Volume per atom and density across a set of crystals that contain silver

We calculated the volume per atom and density of 10 crystals that contain silver with PBEsol, running the calculations in the unnamed code. The table gathers the results. Unlike the other values, the mean atomic mass is simply worked out from the formula of each crystal.

| crystal | volume per atom (Å³) | density (g/cm³) | mean atomic mass (u) |
|---|---|---|---|
| Al4Ni3Ag (P4/mmm) | 12.7 | 6.397 | 49.0 |
| Ag5S4NCl2 (Amm2) | 19.0 | 5.477 | 62.7 |
| AlAg (NiAs type) | 16.3 | 6.888 | 67.4 |
| Ag4S3 (R-3m) | 18.0 | 6.970 | 75.4 |
| Cs2AgBiCl6 (Fm-3m) | 30.4 | 4.338 | 79.5 |
| Ag2S (P4_32_12) | 19.2 | 7.154 | 82.6 |
| LiAg2Sn (P4/mmm) | 17.6 | 8.062 | 85.3 |
| InNiAg (I4mm) | 15.7 | 9.923 | 93.8 |
| ZrAg (Cmcm) | 19.2 | 8.595 | 99.5 |
| In2Co3Ag3Bi2 (Pmm2) | 19.0 | 10.022 | 114.8 |

Sort the rows by mean atomic mass and the density mostly climbs along with it, so a higher mean atomic mass usually means a higher density. The trend breaks for Cs2AgBiCl6 and Al4Ni3Ag: Cs2AgBiCl6 has a higher mean atomic mass (79.5 u, against 49.0 u for Al4Ni3Ag), but the density of Cs2AgBiCl6 is lower, at 4.338 g/cm³ against 6.397 g/cm³.

It may seem odd that Cs2AgBiCl6 is less dense than Al4Ni3Ag even though its atoms are heavier. The reason is that they take up more room, with a volume per atom of 30.4 Å³ against 12.7 Å³. For density, the table runs from 4.338 g/cm³ for Cs2AgBiCl6 up to 10.022 g/cm³ for In2Co3Ag3Bi2.